For 9 selenium-doped crystals, the table gives the substitution energy and distance to the site's neighbours as calculated with MACE-MPA-0 in MACE.

```
crystal    crystal structure                                                                 defect  substitution energy (eV)  mean distance to neighbours (Å)
CuCl             zinc blende                                             Se-doped, cell of 32 atoms                      0.52                           2.3222
Li2Fe2AsP               P4mm                                             Se-doped, cell of 24 atoms                      0.23                           2.3670
ZrTaCN                P4/mmm                                             Se-doped, cell of 32 atoms                      4.00                           2.4729
Al4AsP3                P-4m2    Se-doped, +1.5% biaxial strain in the (001) plane, cell of 32 atoms                     -0.07                           2.5599
As                         –                                      Se-doped, sheet, cell of 32 atoms                      0.12                           2.5667
Ga4SbAsP2                R3m                                             Se-doped, cell of 32 atoms                     -0.05                           2.5819
GaInSb2                   Cm    Se-doped, +2% biaxial strain in the (11-20) plane, cell of 36 atoms                     -0.70                           2.7469
Na2HCl                  C2/m  Se-doped, +0.5% biaxial strain in the (10-10) plane, cell of 36 atoms                      1.65                           2.7589
RbI                rock salt                                             Se-doped, cell of 32 atoms                      1.52                           3.4097
```

Sorting by distance to the site's neighbours does not bring the substitution energy into any recognisable order for this set. Looking at the distance to the site's neighbours column, the largest value belongs to Se-doped RbI (3.4097 Å) and the smallest to Se-doped CuCl (2.3222 Å).